Crystals of space group I-4m2: calculated minimum direct gaps

Using VASP 6.6.1 at the B3LYP level, we have calculated the minimum direct gaps of 12 crystals of space group I-4m2. The results are collected in the table below. The calculations employ structures relaxed in advance with PBE. Unlike the other columns, the mean atomic mass is determined by the formula and not by calculation.

```
crystal    mean atomic mass (u)  minimum direct gap (eV)
Ti2CO2                    27.95                      2.5
Zr2TiSiO8                 32.20                      5.5
LaTaSi2O8                 42.00                      4.9
LaTi2TaO8                 45.30                      4.3
LaTaGe2O8                 49.43                      5.0
Zn4CdS5                   53.42                      3.1
Zn4SnS5                   54.05                      2.5
Mg3Te2S                   60.03                      3.3
Zn4HgS5                   62.24                      2.5
ZnCdTeSe                  96.09                      1.4
Zn4CdTe5                 101.19                      1.9
Cd3Te2S                  104.08                      1.6
```

In broad terms, the minimum direct gap tends to be smaller where the mean atomic mass is higher. Comparing LaTaGe2O8 with Ti2CO2 illustrates a departure from the trend. With a mean atomic mass of 49.43 u against 27.95 u, LaTaGe2O8 might be expected to follow the pattern, yet its minimum direct gap of 5.0 eV is larger than the 2.5 eV found for Ti2CO2. The 5 crystals that contain oxygen have a mean minimum direct gap of 4.4 eV, compared with 2.3 eV for the remainder. Zr2TiSiO8 shows the largest minimum direct gap of the set (5.5 eV). At the other end lies ZnCdTeSe, with 1.4 eV.